### Minimum direct gap, electron affinity and mean nearest-neighbour distance for a set of films with (10-10) faces

Listed here are 6 films with (10-10) faces together with their minimum direct gap, electron affinity and mean nearest-neighbour distance, each calculated with PW91 in SIESTA.

```
crystal         crystal structure                     film  minimum direct gap (eV)  electron affinity (eV)  mean nearest-neighbour distance (Å)
ZnO(10-10)               wurtzite                    5.6 Å                    1.540                    4.53                                 1.91
Rb2SnF6(10-10)              P-3m1                   10.7 Å                    4.909                    2.42                                 2.23
ZnS(10-10)                      –   10 Å, S at the surface                    2.488                    3.58                                 2.30
Zn3TeS2(10-10)                  –  10 Å, Te at the surface                    0.887                    3.35                                 2.38
KAgBr2(10-10)               P-3m1                   14.7 Å                    2.321                    3.25                                 2.98
BaNaP(10-10)                P-62m                   13.6 Å                    0.838                    0.88                                 3.06
```

ZnO(10-10) shows the largest electron affinity, 4.53 eV, whereas BaNaP(10-10) shows the smallest, 0.88 eV. The mean nearest-neighbour distance and the electron affinity tend to move in opposite directions: where the mean nearest-neighbour distance is larger, the electron affinity is mostly smaller. The tendency does not hold for Zn3TeS2(10-10) and Rb2SnF6(10-10). Although the mean nearest-neighbour distance of Zn3TeS2(10-10) is larger (2.38 Å, compared with 2.23 Å), its electron affinity of 3.35 eV is larger than the 2.42 eV of Rb2SnF6(10-10).